## Hydrogen interstitials: maximum atomic spin moment and gap between filled and empty levels

We calculated maximum atomic spin moment and gap between filled and empty levels for 9 hydrogen interstitials. The runs used PBE in CP2K. Results are in the table. Structures were not relaxed in these runs. They had been relaxed earlier with PBEsol.

```
crystal,crystal structure,defect,max. spin moment of an atom (μB),gap between filled and empty levels (eV)
C,diamond,"H interstitial, cell of 55 atoms",0.42,0.00
Cu2O,Pn-3m,"H interstitial, cell of 25 atoms",0.15,0.00
InCl,Cmcm,"H interstitial, cell of 25 atoms",0.21,0.00
AlInCu2O4,C2/m,"H interstitial, −0.5% biaxial strain in the (001) plane, cell of 33 atoms",0.22,0.32
LiNbO3,R-3,"H interstitial, cell of 41 atoms",0.52,0.45
Na3AuS2,R-3c,"H interstitial, cell of 25 atoms",0.40,0.47
Cs2Se,Pnma,"H interstitial, cell of 25 atoms",0.39,0.52
MgZnAl4O8,F-43m,"H interstitial, cell of 29 atoms",0.51,0.90
SiO2,P4_32_12,"H interstitial, cell of 25 atoms",0.82,4.61
```

In most cases, a larger gap between filled and empty levels goes with a larger maximum atomic spin moment. Compare the H interstitial in AlInCu2O4 and the H interstitial in C. Gap between filled and empty levels: 0.32 eV and 0.00 eV. Maximum atomic spin moment: 0.22 μB and 0.42 μB. So the H interstitial in AlInCu2O4 has the larger gap between filled and empty levels but the smaller maximum atomic spin moment. The H interstitial in SiO2 has the largest maximum atomic spin moment in the table, at 0.82 μB. The H interstitial in Cu2O has the smallest, at 0.15 μB.